Listed below are 17 films that contain aluminium with their surface energy, ionisation energy and electron affinity. The values were calculated in GPAW 26.7.0 at the PBEsol level.

| crystal | crystal structure | film | surface energy (J/m²) | ionisation energy (eV) | electron affinity (eV) |
|---|---|---|---|---|---|
| YAlN2(11-20) | P3m1 | 6.9 Å | 0.92 | 3.61 | 1.954 |
| Na3AlP2(001) | Ibam | 4.5 Å | 0.50 | 2.89 | 2.142 |
| Y2ScAlO6(11-20) | R-3 | 8.2 Å | 1.25 | 6.09 | 2.392 |
| AlAs(10-10) | wurtzite | 3.5 Å | 0.62 | 5.64 | 3.229 |
| InAlN2(110) | P4/mmm | 8.8 Å | 0.75 | 3.86 | 3.321 |
| Al2CS(11-20) | P3m1 | 3.4 Å | 1.05 | 5.34 | 3.519 |
| Al2InSbAs2(100) | Imm2 | 4.2 Å | 0.54 | 5.17 | 3.767 |
| ScAlInN3(11-20) | P3m1 | 9.4 Å | 2.19 | 4.24 | 3.869 |
| AlBP2(11-20) | P3m1 | 7.0 Å | 0.69 | 5.24 | 4.134 |
| AlIn3P4(11-20) | P3m1 | 6.1 Å | 0.71 | 5.57 | 4.397 |
| InAlSb2(11-20) | P3m1 | 6.7 Å | 0.49 | 4.99 | 4.518 |
| Al3Sb2P(100) | Imm2 | 10.5 Å | 0.68 | 5.14 | 4.541 |
| Al2InP3(010) | Imm2 | 17.8 Å | 0.99 | 5.51 | 4.577 |
| Al5AsP4(100) | I-4 | 8.7 Å | 1.48 | 5.27 | 4.740 |
| AlGa4As5(100) | Imm2 | 6.0 Å | 0.76 | 5.10 | 4.913 |
| Al3In2P5(100) | Imm2 | 6.0 Å | 0.91 | 5.52 | 4.946 |
| Al2InAsP2(11-20) | P3m1 | 6.0 Å | 0.84 | 5.48 | 4.990 |

The surface energies did not follow the ionisation energies in any clear way.